For 9 crystals that contain carbon, the table gives the Young's modulus, longitudinal speed of sound and Debye temperature. These are calculated values, obtained with SevenNet-l3i5 in SevenNet.

| crystal | Young's modulus (GPa) | longitudinal speed of sound (km/s) | elastic Debye temperature (K) |
|---|---|---|---|
| Bi2TeC (Cm) | 60 | 2.9 | 179.58 |
| ZrSi2Ge2C (Imm2) | 26 | 4.4 | 180.93 |
| BaCNClO (P2_1/m) | 35 | 3.7 | 239.85 |
| Si3Sn2C (P321) | 55 | 4.6 | 260.91 |
| Ca2Sc2As2C (P-6m2) | 68 | 5.6 | 319.83 |
| Dy2CF2 (P-3m1) | 129 | 4.6 | 329.50 |
| Nb5C2N3 (R-3m) | 288 | 7.3 | 554.48 |
| Ti3Nb3Al2C4 (P3m1) | 224 | 7.3 | 558.28 |
| SiCO4 (F-43m) | 192 | 11.8 | 814.34 |

Of all entries, Nb5C2N3 has the highest Young's modulus (288 GPa) and ZrSi2Ge2C has the lowest Young's modulus (26 GPa). Crystals with a higher Young's modulus tend to have a higher Debye temperature as well, though the trend has exceptions. Compare Bi2TeC with BaCNClO. The Young's modulus is 60 GPa for Bi2TeC and 35 GPa for BaCNClO, so Bi2TeC has the higher Young's modulus. Even so, its Debye temperature is lower: 179.58 K against 239.85 K.